Entries: 7 crystals of space group R3m that contain oxygen. For each, elastic constant C33 and density as calculated with MACE-MPA-0 (MACE).

| crystal | C33 (GPa) | density (g/cm³) |
|---|---|---|
| EuGdO2 | 135.0 | 7.0 |
| Zn2CdCu2O5 | 189.8 | 5.8 |
| YAlO3 | 175.9 | 5.3 |
| MgScGa3CdO8 | 275.3 | 5.2 |
| MgCo4O5 | 224.0 | 4.6 |
| KNbO3 | 187.8 | 4.4 |
| MgAl3GaCuO8 | 330.1 | 4.3 |

The highest density belongs to EuGdO2 (7.0 g/cm³) and the lowest to MgAl3GaCuO8 (4.3 g/cm³). Where the density is higher, the elastic constant C33 is mostly lower. MgScGa3CdO8 and KNbO3 go against the trend. Density: 5.2 g/cm³ and 4.4 g/cm³. Elastic constant C33: 275.3 GPa and 187.8 GPa, so the elastic constant C33 of MgScGa3CdO8 is higher. Whether every crystal listed here can be synthesized is not settled by calculations of this kind, and some are known only on paper.